The table lists the volume per atom, Fermi velocity and formation energy of 10 crystals of space group R-3m, calculated with optB88-vdW in SIESTA 5.4.2.

| crystal | volume per atom (Å³) | mean Fermi velocity (×10⁵ m/s) | formation energy (eV/atom) |
|---|---|---|---|
| VMoN2 | 9.556 | 3.4 | -0.9612 |
| CrMoN2 | 9.653 | 3.9 | -0.7018 |
| RuMoN2 | 10.118 | 4.0 | -0.0746 |
| NbMoN2 | 10.640 | 4.9 | -0.9133 |
| CoNi | 10.797 | 3.3 | 0.0065 |
| ZrMoN2 | 11.231 | 4.4 | -1.3703 |
| AuO2 | 12.755 | 2.3 | 0.1282 |
| TiMo | 16.269 | 4.0 | 0.1353 |
| InAg | 21.746 | 11.7 | 0.0434 |
| TiSe2 | 23.690 | 3.2 | -1.2094 |

TiMo has the highest formation energy of all entries, 0.1353 eV/atom, while ZrMoN2 has the lowest formation energy, -1.3703 eV/atom. Within this table, the volume per atom cannot be inferred from the formation energy. The two show no clear trend.